# Results for crystals of space group I-4m2 that contain copper: mean nearest-neighbour distance and density

For 6 crystals of space group I-4m2 that contain copper, the mean nearest-neighbour distance and density were calculated with PBE, using CP2K. The values are collected below. The mean atomic mass needs no calculation of the crystal. It is fixed by the chemical formula.

```
crystal   mean nearest-neighbour distance (Å)  mean atomic mass (u)  density (g/cm³)
Al3NiCu8                                2.584                 54.00              7.2
AlCuAg2                                 2.780                 76.57              8.1
AlCuPt2                                 2.683                120.17             13.8
AlCuAu2                                 2.724                121.12             12.9
NiCu8Pt3                                2.625                 96.03             12.2
NaCuPdH4                                1.848                 28.14              4.5
```

The largest mean nearest-neighbour distance in the set belongs to AlCuAg2 at 2.780 Å, the smallest to NaCuPdH4 at 1.848 Å. The mean atomic mass and the mean nearest-neighbour distance tend to go together. A higher mean atomic mass usually comes with a larger mean nearest-neighbour distance. One case against the tendency: AlCuPt2 has a mean atomic mass of 120.17 u and AlCuAg2 one of 76.57 u, but the mean nearest-neighbour distance of AlCuPt2 (2.683 Å) is smaller than that of AlCuAg2 (2.780 Å).